**Maximum zone-centre phonon frequency without LO shift and volume per atom of crystals of space group R3m that contain nitrogen**

The maximum zone-centre phonon frequency without LO shift and volume per atom shown below were not measured but calculated, with GFN1-xTB in tblite 0.8.0, for 13 crystals of space group R3m that contain nitrogen.

\begin{tabular}{lrr}
\hline
crystal & max. phonon at Γ, no LO shift (cm⁻¹) & volume per atom (Å³) \\
\hline
B5P2N3 & 1075 & 8.2 \\
GaIn3BN5 & 1037 & 14.0 \\
GaB4P2N3 & 1033 & 9.7 \\
B2AsN & 934 & 9.7 \\
B4As2PN & 917 & 11.1 \\
AlB3P2N2 & 869 & 10.5 \\
Si4GePbN8 & 711 & 10.0 \\
Al4As2PN & 567 & 19.3 \\
Al5P4N & 516 & 19.8 \\
In4As2PN & 441 & 24.5 \\
In5As4N & 431 & 25.3 \\
Al8As4P3N & 429 & 20.3 \\
In4AsP2N & 403 & 24.4 \\
\hline
\end{tabular}

If we sort the table by volume per atom, In5As4N comes out on top with 25.3 Å³, and B5P2N3 sits at the bottom with 8.2 Å³. As a rule of thumb for this table, a higher maximum zone-centre phonon frequency without LO shift mostly comes with a smaller volume per atom, even if not every pair of crystals follows it. An exception can be found in GaIn3BN5 and Si4GePbN8. With 1037 cm⁻¹, GaIn3BN5 has a higher maximum zone-centre phonon frequency without LO shift than Si4GePbN8 with 711 cm⁻¹, yet its volume per atom (14.0 Å³) is larger than the volume per atom of Si4GePbN8 (10.0 Å³). If we separate the crystals that contain boron from the others, we find a mean volume per atom of 10.5 Å³ for these 6 and 20.5 Å³ for the remaining ones.